Listed here are 6 point defects in crystals that contain platinum and their maximum shift of a host atom, outward shift of the neighbours and maximum atomic spin moment, each value calculated by the unnamed code with r2SCAN.

\begin{tabular}{lrrrrr}
\hline
crystal & crystal structure & defect & max. shift of a host atom (Å) & mean outward shift of neighbours (Å) & max. spin moment of an atom (μB) \\
\hline
Ti2InPt2Sb & I-42d & Ti-on-Pt antisite, cell of 24 atoms & 0.1 & 0.0 & 1.30 \\
MnPt5P & P4/mmm & Mn vacancy, cell of 27 atoms & 0.0 & 0.0 & 4.27 \\
MnPt8 & I4/mmm & Pt vacancy (next to 1 Mn and 11 Pt), cell of 26 atoms & 0.1 & -0.1 & 4.16 \\
Cs2PtCl6 & Fm-3m & Pt vacancy, cell of 35 atoms & 1.1 & 0.0 & 0.69 \\
Nb2FePtSn2 & I-42d & Nb vacancy, cell of 23 atoms & 0.2 & 0.0 & 2.16 \\
FeNi4Pd2Pt & P4mm & Fe-on-Ni antisite (next to 4 Ni, 4 Pd and 4 Pt), cell of 32 atoms & 0.0 & 0.0 & 3.36 \\
\hline
\end{tabular}

Maximum shift of a host atom tends to be smaller where maximum atomic spin moment is larger. One exception: the maximum atomic spin moment of the Pt vacancy in MnPt8 is larger than that of the Fe-on-Ni antisite in FeNi4Pd2Pt, 4.16 μB against 3.36 μB, yet its maximum shift of a host atom, 0.1 Å, is larger than 0.0 Å.